Calculated data: lattice parameter a, bulk modulus, longitudinal speed of sound and shear modulus of 9 crystals of space group Pm-3m that contain tellurium. Method: PBEsol. Program: VASP.

\begin{tabular}{lrrrr}
\hline
crystal & a (Å) & bulk modulus (GPa) & longitudinal speed of sound (km/s) & shear modulus (GPa) \\
\hline
Hg3PbTe4 & 6.1258 & 53 & 2.8 & 17.11 \\
HgPb3Te4 & 6.3445 & 46 & 2.9 & 20.93 \\
Ba4Te3S & 6.8168 & 34 & 3.5 & 19.32 \\
Sr3SnTe4 & 6.5513 & 37 & 3.5 & 20.87 \\
SrSn3Te4 & 6.3842 & 45 & 3.5 & 23.66 \\
Sn4Te3Se & 6.2026 & 50 & 3.7 & 28.74 \\
Sr4TeS3 & 6.1656 & 47 & 4.6 & 29.95 \\
Mg4Te3S & 5.7581 & 55 & 4.8 & 35.89 \\
Mg4TeS3 & 5.3995 & 68 & 6.2 & 45.61 \\
\hline
\end{tabular}

The highest longitudinal speed of sound is that of Mg4TeS3, at 6.2 km/s. The lowest longitudinal speed of sound is that of Hg3PbTe4, at 2.8 km/s. A higher longitudinal speed of sound mostly goes with a higher shear modulus in this table. An example that breaks the trend is Ba4Te3S, whose longitudinal speed of sound of 3.5 km/s is higher than the 2.9 km/s of HgPb3Te4, but whose shear modulus of 19.32 GPa is lower than the 20.93 GPa of HgPb3Te4. Split the table by whether the crystals contain sulfur. The 4 that do have a mean longitudinal speed of sound of 4.8 km/s. The others average 3.3 km/s.